# Crystals of three elements compared by formation energy and maximum atomic spin moment

Listed here are 10 crystals of three elements with their formation energy and maximum atomic spin moment, all calculated at the PBE level using VASP 6.6.1.

```json
[
  {"crystal": "ScCr4P2", "structure": "P4_2/mnm", "formation energy (eV/atom)": -0.578, "max. spin moment of an atom (μB)": 0.00},
  {"crystal": "V4Cu9Ru3", "structure": "P-6m2", "formation energy (eV/atom)": 0.069, "max. spin moment of an atom (μB)": 2.14},
  {"crystal": "Y2Mn3Ge5", "structure": "Ibam", "formation energy (eV/atom)": -0.434, "max. spin moment of an atom (μB)": 2.08},
  {"crystal": "HfNi4Ge2", "structure": "P4_2/mnm", "formation energy (eV/atom)": -0.437, "max. spin moment of an atom (μB)": 0.00},
  {"crystal": "La3Mn4Pb4", "structure": "I-42m", "formation energy (eV/atom)": -0.085, "max. spin moment of an atom (μB)": 2.68},
  {"crystal": "CrFeB2", "structure": "I4_1md", "formation energy (eV/atom)": -0.430, "max. spin moment of an atom (μB)": 1.56},
  {"crystal": "LuMnFe11", "structure": "Imm2", "formation energy (eV/atom)": -0.018, "max. spin moment of an atom (μB)": 2.65},
  {"crystal": "Co2CuAg", "structure": "P-6m2", "formation energy (eV/atom)": 0.333, "max. spin moment of an atom (μB)": 1.75},
  {"crystal": "Ti2Mn6B5", "structure": "R-3m", "formation energy (eV/atom)": -0.207, "max. spin moment of an atom (μB)": 0.00},
  {"crystal": "LuNiAs", "structure": "Cmcm", "formation energy (eV/atom)": -1.000, "max. spin moment of an atom (μB)": 0.00}
]
```

On the whole, the maximum atomic spin moment is larger where the formation energy is higher. One exception is Co2CuAg, whose formation energy of 0.333 eV/atom is higher than the −0.085 eV/atom of La3Mn4Pb4, whilst its maximum atomic spin moment, 1.75 μB, is smaller than 2.68 μB. Y2Mn3Ge5 and HfNi4Ge2 are close in formation energy, −0.434 eV/atom against −0.437 eV/atom, but not in maximum atomic spin moment, 2.08 μB against 0.00 μB. The highest formation energy belongs to Co2CuAg (0.333 eV/atom), the lowest formation energy to LuNiAs (−1.000 eV/atom).